## Calculated electron affinity, band gap and ionisation energy of films that contain magnesium

Calculated electron affinity, band gap and ionisation energy for 7 films that contain magnesium are given in the table. The calculations used HSE06+D3(BJ) as implemented in VASP. The geometries used here come from an earlier relaxation with PBE.

```
crystal	crystal structure	film	electron affinity (eV)	band gap (eV)	ionisation energy (eV)
BaMg2Sb2(10-11)	P-3m1	14.9 Å	3.6	1.337	4.960
MgPbO2(100)	P4/nmm	9.6 Å	3.3	2.346	5.686
MgZnO2(11-20)	P3m1	9.9 Å	3.2	3.669	6.896
Mg3ZnO4(010)	C2/m	7.6 Å	2.9	2.740	5.648
CaMgH4(100)	P2_1/m	11.5 Å	2.8	3.662	6.469
Na2MgPb(10-10)	P6_3/mmc	4.5 Å	2.4	0.477	2.895
MgO(001)	rock salt	17.0 Å	1.4	4.962	6.381
```

At the upper end of the band gap values is MgO(001) with 4.962 eV. At the lower end is Na2MgPb(10-10) with 0.477 eV. As a rule, though not without exceptions, a larger band gap goes together with a higher ionisation energy in this table.

One departure from the trend: Mg3ZnO4(010) has a larger band gap than MgPbO2(100) (2.740 eV versus 2.346 eV), while its ionisation energy is lower (5.648 eV versus 5.686 eV). Of the crystals listed, 4 contain oxygen. Their mean band gap is 3.429 eV, while the others have a mean of 1.825 eV.